## Crystals that contain aluminium: calculated elastic constant C13, electron mean free path at 300 K and density

The following table contains calculated elastic constant C13, electron mean free path at 300 K and density for 7 crystals that contain aluminium. All calculations used PBEsol and were run in the unnamed plane-wave code.

```
crystal              C13 (GPa)  electron mean free path at 300 K (nm)  density (g/cm³)
AlCu2Ag (P4mm)           128.8                                   15.2             8.08
Nb2Al3Ni (P6_3/mmc)      106.0                                   14.5             6.17
TaAlCuAg (P4mm)          125.4                                   14.5            10.54
Sc3Al3Ga2Ir (P-62m)       75.4                                    9.5             5.85
HfAlCoRh (P4mm)          148.2                                    8.7            10.70
NbAl2Ir (P4/mmm)         142.7                                    6.3             9.36
AlWMoC (P3m1)            138.3                                    4.6            10.25
```

On the whole, the elastic constant C13 tends to be higher where the density is higher. TaAlCuAg and NbAl2Ir provide a counterexample. The density of TaAlCuAg is higher (10.54 g/cm³ against 9.36 g/cm³), but the elastic constant C13 of TaAlCuAg is lower (125.4 GPa against 142.7 GPa). HfAlCoRh shows the highest density of all entries, 10.70 g/cm³. At the other end of the range lies Sc3Al3Ga2Ir, with 5.85 g/cm³.